# Work function and density of states near the Fermi level of films that contain aluminium

The table lists the work function and density of states near the Fermi level of 17 films that contain aluminium, all calculated with PBE in GPAW. A prior relaxation with PBEsol supplies the crystal structures for these calculations.

| crystal | crystal structure | film | work function (eV) | DOS within 0.2 eV of the Fermi level (states/eV per atom) |
|---|---|---|---|---|
| TiAlSi(001) | – | 7 Å, Al at the surface | 4.419 | 0.817 |
| TiAl4Ni(010) | Amm2 | 7.8 Å | 4.226 | 0.593 |
| Al2Co3Cu3(10-10) | R-3m | 4.7 Å | 4.412 | 0.758 |
| Ti2AlMo(110) | Heusler | 11.1 Å | 4.386 | 0.969 |
| MnAlGe(100) | P4/nmm | 5.8 Å | 4.538 | 0.771 |
| AlCu(10-10) | R-3m | 6.4 Å | 4.235 | 0.306 |
| AlAg(11-20) | WC type | 10.2 Å | 4.031 | 0.283 |
| AlCo(001) | P2_13 | 11.4 Å | 4.511 | 1.096 |
| TiAl3(100) | I4/mmm | 3.8 Å | 4.242 | 1.061 |
| Al2Cd(100) | – | 7 Å, Cd at the surface | 3.985 | 0.388 |
| TiAl(11-20) | WC type | 8.5 Å | 3.403 | 0.901 |
| AlNi(110) | – | 8 Å, Al at the surface | 4.725 | 0.507 |
| HfAl3(111) | Cu3Au type | 21.1 Å | 4.357 | 0.401 |
| Al12Mo(001) | Im-3 | 11.3 Å | 4.061 | 0.447 |
| AlPd(110) | CsCl type | 10.8 Å | 4.741 | 0.338 |
| AlIn2Sb2N(100) | I-4m2 | 8.2 Å | 4.091 | 0.151 |
| Al2Cu3(100) | C2/m | 10.6 Å | 4.442 | 0.300 |

Across the table, the density of states near the Fermi level and the work function appear unrelated.